Computed formation energy, volume per atom and net spin moment per atom of crystals that contain bromine

The table lists the formation energy, volume per atom and net spin moment per atom of 7 crystals that contain bromine, calculated with rev-vdW-DF2 in VASP.

```
crystal     structure  formation energy (eV/atom)  volume per atom (Å³)  net moment per atom (μB)
TiNiBr2O2        Pmm2                     -1.7444                 17.69                     0.333
MnZnPBr           R3m                     -0.2817                 20.47                     1.229
Co2NiBrCl5         Cm                     -0.6735                 20.47                     0.889
ZrMnBr2O2        Pmm2                     -2.1662                 20.59                     0.000
Cr2SeBr2O        Pmm2                     -0.8829                 20.62                     1.000
Co3BrCl5           Cm                     -0.6479                 20.68                     1.000
TiMnSe2Br2       Pmm2                     -0.9787                 23.71                     0.794
```

The largest net spin moment per atom in the table was found for MnZnPBr, at 1.229 μB, and the smallest for ZrMnBr2O2, at 0.000 μB. In general, a larger net spin moment per atom went together with a higher formation energy, although not in every case. Against this tendency, the net spin moment per atom of Cr2SeBr2O (1.000 μB) exceeded that of Co2NiBrCl5 (0.889 μB), while the formation energy of Cr2SeBr2O, at -0.8829 eV/atom, was lower than that of Co2NiBrCl5, at -0.6735 eV/atom. For the 3 crystals that contain oxygen, the mean net spin moment per atom came to 0.444 μB. For the remaining crystals it came to 0.978 μB.